# Computed maximum gap near the Fermi level and distance to the site's neighbours in arsenic-doped crystals

The table below lists the maximum gap near the Fermi level and distance to the site's neighbours of 10 arsenic-doped crystals, all calculated with GFN1-xTB in tblite 0.8.0.

```
crystal,crystal structure,defect,max. gap near the Fermi level (eV),mean distance to neighbours (Å)
WMoS4,P-6m2,"As-doped, cell of 24 atoms",0.4,2.54
TiS2,–,"As-doped, sheet, cell of 36 atoms",0.5,2.57
WSeS,C2/m,"As-doped, cell of 24 atoms",0.6,2.52
MoSeS,P-6m2,"As-doped, cell of 24 atoms",0.7,2.62
PtSe2,–,"As-doped, sheet, cell of 36 atoms",0.8,2.42
MoS2,P6_3/mmc,"As-doped, +1.5% biaxial strain in the (0001) plane, cell of 24 atoms",0.9,2.62
Si4SnC5,R3m,"As-doped, cell of 40 atoms",1.3,2.28
WSe2,–,"As-doped, sheet, cell of 36 atoms",1.9,2.51
BP,wurtzite,"As-doped, cell of 36 atoms",2.6,2.03
C,P6_3/mmc,"As-doped, cell of 48 atoms",5.3,1.79
```

In terms of maximum gap near the Fermi level, the table spans from As-doped WMoS4, at 0.4 eV, up to As-doped C, at 5.3 eV. In most cases, a crystal with a larger maximum gap near the Fermi level than another has a smaller distance to the site's neighbours. An example of an exception is provided by As-doped MoS2 and As-doped WSeS. The maximum gap near the Fermi level is larger for As-doped MoS2 (0.9 eV) than for As-doped WSeS (0.6 eV), but the distance to the site's neighbours is larger for As-doped MoS2, at 2.62 Å against 2.52 Å. Likewise, As-doped MoSeS has a larger maximum gap near the Fermi level than As-doped WMoS4 (0.7 eV and 0.4 eV, respectively), but the distance to the site's neighbours of As-doped MoSeS is larger: 2.62 Å, compared with 2.54 Å for As-doped WMoS4. The mean maximum gap near the Fermi level is 0.6 eV among the 5 crystals that contain sulfur and 2.4 eV among the remaining ones.